# Entropy at 298 K, shear modulus and formation energy for crystals of space group R-3m

The table below gives the entropy at 298 K, shear modulus and formation energy of 13 crystals of space group R-3m, which I calculated with PBEsol in VASP 6.6.1.

```
crystal,entropy at 298 K (J/(K·mol of atoms)),shear modulus (GPa),formation energy (eV/atom)
Zr2HfB6,12.4,245,-1.0860
ScZr2B6,11.4,233,-1.0268
Zr2TaB6,12.8,232,-0.9698
Ta2VB6,14.4,222,-0.7221
Ti2AlB6,10.0,220,-0.7467
Lu2ZrB6,14.9,207,-0.8551
Zr2CO,19.9,123,-1.9203
NaTiO2,19.8,88,-2.5582
LiYS2,28.4,33,-1.9097
NaBiS2,36.6,26,-0.7741
CdSnSe2,46.5,24,-0.4504
InAgSe2,44.4,19,-0.3262
CuInS2,34.3,13,-0.3654
```

As a rule, a higher entropy at 298 K goes with a lower shear modulus here, with some exceptions. Zr2HfB6 and Ti2AlB6 go against this: Zr2HfB6 has the higher entropy at 298 K of the two (12.4 J/(K·mol of atoms) against 10.0 J/(K·mol of atoms)), yet its shear modulus is higher (245 GPa against 220 GPa). There is a further exception in my results. For CdSnSe2 I obtain an entropy at 298 K of 46.5 J/(K·mol of atoms) and a shear modulus of 24 GPa, whereas for CuInS2 the values are 34.3 J/(K·mol of atoms) and 13 GPa. So CdSnSe2 has the higher entropy at 298 K, yet its shear modulus is higher than that of CuInS2. Among the 6 entries that contain boron, the shear modulus averages 226 GPa. The remaining crystals average 47 GPa. The shear modulus is highest for Zr2HfB6 and lowest for CuInS2.